**Table of band gaps for crystals that contain lead**

In this round I calculated band gaps for 7 crystals that contain lead using VASP with LAK, and I list the values here. All structures were relaxed beforehand with rev-vdW-DF2, and I kept them fixed for the calculations reported here. The mean atomic mass in the table is not a calculated result. It follows directly from the formula of each crystal.

| crystal | band gap (eV) | mean atomic mass (u) |
|---|---|---|
| Cr2GePbO6 (P4mm) | 0.000 | 48 |
| Pb3SeO6 (Cmcm) | 2.221 | 80 |
| PbCSNCl (P2_1/m) | 3.367 | 60 |
| SiPbSbP (R3m) | 0.856 | 97 |
| Pb2Sb2O5 (P-3m1) | 0.274 | 82 |
| SnPb4Te4Se (R3m) | 0.955 | 154 |
| SnPbTeS (R3m) | 0.549 | 121 |

Of the crystals in the table, PbCSNCl has the largest band gap (3.367 eV) and Cr2GePbO6 the smallest band gap (0.000 eV). Knowing the mean atomic mass of a crystal here tells me little about its band gap.